# Point defects in crystals that contain oxygen compared by gap between filled and empty levels and maximum atomic spin moment

For 6 point defects in crystals that contain oxygen we computed the gap between filled and empty levels and maximum atomic spin moment at the MGGAC level in VASP. The results are given in the following table. The crystal structures used here had been relaxed beforehand with HSE06.

| crystal | crystal structure | defect | gap between filled and empty levels (eV) | max. spin moment of an atom (μB) |
|---|---|---|---|---|
| Li2O | Pnma | Cd-doped, cell of 48 atoms | 0.45 | 0.28 |
| SiO2 | I-42d | 12.5% Bi | 0.84 | 0.18 |
| CaSiO3 | cubic perovskite | H-doped, cell of 40 atoms | 1.04 | 0.20 |
| In2Si2O7 | C2/m | Fe-doped, cell of 44 atoms | 1.10 | 3.27 |
| Sr3V2O8 | R-3m | P-doped, cell of 52 atoms | 1.31 | 0.36 |
| MgO | rock salt | 3.7% Nb | 1.74 | 2.13 |

The maximum atomic spin moment is largest for Fe-doped In2Si2O7 (3.27 μB) and smallest for SiO2 with 12.5% Bi (0.18 μB). There is a tendency for a larger gap between filled and empty levels to come with a larger maximum atomic spin moment, with some exceptions. One exception is SiO2 with 12.5% Bi compared with Cd-doped Li2O: SiO2 with 12.5% Bi has the larger gap between filled and empty levels of the two (0.84 eV against 0.45 eV), yet its maximum atomic spin moment is smaller (0.18 μB against 0.28 μB).